# Computed values for sheets that contain germanium: electron affinity, ionisation energy and minimum direct gap

The following data cover 13 sheets that contain germanium. Their electron affinity, ionisation energy and minimum direct gap were calculated with PBE, using GPAW. Each structure had first been relaxed with rev-vdW-DF2.

```json
[
  {"crystal": "GeSnSb4Te8", "form": "single layer", "electron affinity (eV)": 3.91, "ionisation energy (eV)": 4.52, "minimum direct gap (eV)": 0.84},
  {"crystal": "Ge2SeS", "form": "single layer", "electron affinity (eV)": 3.32, "ionisation energy (eV)": 4.60, "minimum direct gap (eV)": 1.38},
  {"crystal": "GeSnS2", "form": "single layer", "electron affinity (eV)": 3.83, "ionisation energy (eV)": 4.80, "minimum direct gap (eV)": 1.44},
  {"crystal": "GeBi2Te4", "form": "parallel, Te over Te", "electron affinity (eV)": 3.90, "ionisation energy (eV)": 4.86, "minimum direct gap (eV)": 1.04},
  {"crystal": "GeC", "form": "turned 180°, C over Ge", "electron affinity (eV)": 2.97, "ionisation energy (eV)": 4.88, "minimum direct gap (eV)": 2.12},
  {"crystal": "GeS", "form": "2 layers", "electron affinity (eV)": 3.42, "ionisation energy (eV)": 4.91, "minimum direct gap (eV)": 1.49},
  {"crystal": "Ge2NCl", "form": "single layer", "electron affinity (eV)": 4.30, "ionisation energy (eV)": 5.29, "minimum direct gap (eV)": 1.18},
  {"crystal": "Ge2Sb2S5", "form": "2 layers", "electron affinity (eV)": 4.91, "ionisation energy (eV)": 5.37, "minimum direct gap (eV)": 0.46},
  {"crystal": "Ge2PBr", "form": "single layer", "electron affinity (eV)": 4.27, "ionisation energy (eV)": 5.47, "minimum direct gap (eV)": 1.21},
  {"crystal": "TiGeO3", "form": "single layer", "electron affinity (eV)": 3.83, "ionisation energy (eV)": 5.59, "minimum direct gap (eV)": 2.04},
  {"crystal": "GePbS3", "form": "single layer", "electron affinity (eV)": 3.43, "ionisation energy (eV)": 5.66, "minimum direct gap (eV)": 2.24},
  {"crystal": "GeI2", "form": "4 layers", "electron affinity (eV)": 3.78, "ionisation energy (eV)": 5.78, "minimum direct gap (eV)": 2.07},
  {"crystal": "Sc2Ge2S5", "form": "2 layers", "electron affinity (eV)": 5.05, "ionisation energy (eV)": 6.05, "minimum direct gap (eV)": 1.00}
]
```

At 2.24 eV, the minimum direct gap of GePbS3 is the largest in the table. The minimum direct gap of Ge2Sb2S5, at 0.46 eV, is the smallest. The electron affinities and minimum direct gaps broadly run in opposite directions: crystals with a larger electron affinity mostly show a smaller minimum direct gap. One departure from the tendency involves TiGeO3 and Ge2SeS. Although TiGeO3 has the larger electron affinity of the two, at 3.83 eV against 3.32 eV, its minimum direct gap of 2.04 eV is larger than the 1.38 eV of Ge2SeS. Another exception is found for Ge2NCl and GeSnSb4Te8. Of the two, Ge2NCl has the larger electron affinity, at 4.30 eV against 3.91 eV, but its minimum direct gap (1.18 eV) is larger than that of GeSnSb4Te8 (0.84 eV).